# Computed band gaps for a set of crystals with the wurtzite structure

Using FLEUR MaX-R8.1 at the LDA level, we have calculated the band gaps of 9 crystals with the wurtzite structure. The results are collected in the table below. The geometries used here were obtained from earlier relaxations with PBEsol. Values of the mean atomic mass are derived from the formula rather than from the calculations.

| crystal | band gap (eV) | mean atomic mass (u) |
|---|---|---|
| ZnSe | 1.13 | 72 |
| SiC | 2.16 | 20 |
| HgS | 0.00 | 116 |
| CdSe | 0.37 | 96 |
| InSe | 0.00 | 97 |
| AlSb | 0.93 | 74 |
| HgSe | 0.00 | 140 |
| GaSb | 0.00 | 96 |
| CdTe | 0.52 | 120 |

The mean atomic mass and the band gap broadly move in opposite directions: where the former is higher, the latter is usually smaller. One exception is CdTe relative to GaSb. The mean atomic mass is 120 u for CdTe and 96 u for GaSb, but the band gap of CdTe, 0.52 eV, is larger than the 0.00 eV of GaSb. The series ZnSe 1.13 eV, CdSe 0.37 eV, HgSe 0.00 eV differs only in one element, taken from successive rows of the same group, and shows a steady decrease in the band gap. With LDA, computed band gaps usually fall below those obtained experimentally.